Nitrogen vacancies in crystals that contain nitrogen, calculated density of states near the Fermi level and defect formation energy

For 15 nitrogen vacancies in crystals that contain nitrogen, the density of states near the Fermi level and defect formation energy below were calculated with PBE using VASP.

```
crystal   crystal structure                                                                                            defect  DOS within 0.4 eV of the Fermi level (states/eV per atom)  defect formation energy (eV)
WMoN2                  P3m1                 N vacancy (site 4 of 4), −2% biaxial strain in the (0001) plane, cell of 31 atoms                                                      0.378                         0.910
TaWMoN3                P3m1                                                N vacancy (next to 3 Ta and 3 W), cell of 23 atoms                                                      0.440                         1.827
ZrTiNbN3               I4mm  N vacancy (next to 1 Nb, 4 Ti and 1 Zr), −1% biaxial strain in the (001) plane, cell of 29 atoms                                                      0.392                         2.325
ZrHfTiN3               Imm2                                                         N vacancy (site 1 of 3), cell of 29 atoms                                                      0.422                         3.132
WN                  WC type                                                                       N vacancy, cell of 35 atoms                                                      0.477                        -0.591
Zr2HfCN2               P3m1                                               N vacancy (next to 3 Hf and 3 Zr), cell of 23 atoms                                                      0.301                         3.185
Ti5CN4                 R-3m                                                         N vacancy (site 2 of 2), cell of 39 atoms                                                      0.394                         2.475
Ga2AsN                 P3m1                                                                       N vacancy, cell of 35 atoms                                                      0.164                         0.051
HfTi2N3               P-3m1                                               N vacancy (next to 3 Hf and 3 Ti), cell of 23 atoms                                                      0.421                         2.976
HfNbN2                P-6m2                                                                       N vacancy, cell of 35 atoms                                                      0.377                         2.824
Ta6CN2                P-31m                                                                       N vacancy, cell of 26 atoms                                                      0.452                         3.315
Ti2CN                  R-3m                                                                       N vacancy, cell of 27 atoms                                                      0.304                         2.308
Zr2HfN3               P-3m1                                                         N vacancy (site 2 of 4), cell of 35 atoms                                                      0.295                         3.173
ZrTiVN3                P3m1                                                N vacancy (next to 3 V and 3 Zr), cell of 23 atoms                                                      0.503                         1.810
Zr4CN3                 Pmmm                                                         N vacancy (site 1 of 2), cell of 31 atoms                                                      0.325                         2.987
```

The density of states near the Fermi level is highest for the N vacancy in ZrTiVN3 and lowest for the N vacancy in Ga2AsN, at 0.503 states/eV per atom and 0.164 states/eV per atom. The density of states near the Fermi level shows no clear dependence on the defect formation energy in these data. Only neutral defects are considered, and atoms are exchanged with the pure elements in computing their energies.